**Computed band gap, mean nearest-neighbour distance and surface energy for films that contain zinc**

For 9 films that contain zinc, the band gap, mean nearest-neighbour distance and surface energy were calculated with PBEsol+D3(BJ) in SIESTA. The results are given in the following table.

| crystal | crystal structure | film | band gap (eV) | mean nearest-neighbour distance (Å) | surface energy (J/m²) |
|---|---|---|---|---|---|
| Zn2AsBr(11-20) | R3m | 4.1 Å | 2.653 | 2.384 | 0.48 |
| ZnCdSe2(11-20) | R3m | 4.1 Å | 2.360 | 2.448 | 0.58 |
| CdZnS2(11-20) | P3m1 | 3.9 Å | 2.957 | 2.323 | 0.62 |
| ZnHgF4(100) | Cmmm | 10.5 Å | 1.702 | 2.076 | 0.69 |
| Zn3Cd2S5(11-20) | R3m | 7.8 Å | 2.449 | 2.331 | 0.71 |
| ZnCdO2(100) | Pmn2_1 | 10.2 Å | 0.776 | 1.993 | 1.38 |
| ZnO(001) | rock salt | 8.5 Å | 1.107 | 2.107 | 1.48 |
| MgZnO2(110) | P4/mmm | 12.7 Å | 1.561 | 2.103 | 1.55 |
| Mg4ZnO5(001) | Immm | 22.1 Å | 1.902 | 2.075 | 3.06 |

A tendency is apparent: where the mean nearest-neighbour distance is larger, the surface energy is usually lower. One exception is ZnO(001), compared with ZnHgF4(100). Although the mean nearest-neighbour distance of ZnO(001) is larger (2.107 Å against 2.076 Å), its surface energy (1.48 J/m²) is higher than that of ZnHgF4(100) (0.69 J/m²). The results for MgZnO2(110) and ZnCdO2(100) do not follow the tendency either. MgZnO2(110) shows the larger mean nearest-neighbour distance of the two (2.103 Å compared with 1.993 Å), whereas its surface energy, at 1.55 J/m², is higher than the value of 1.38 J/m² obtained for ZnCdO2(100).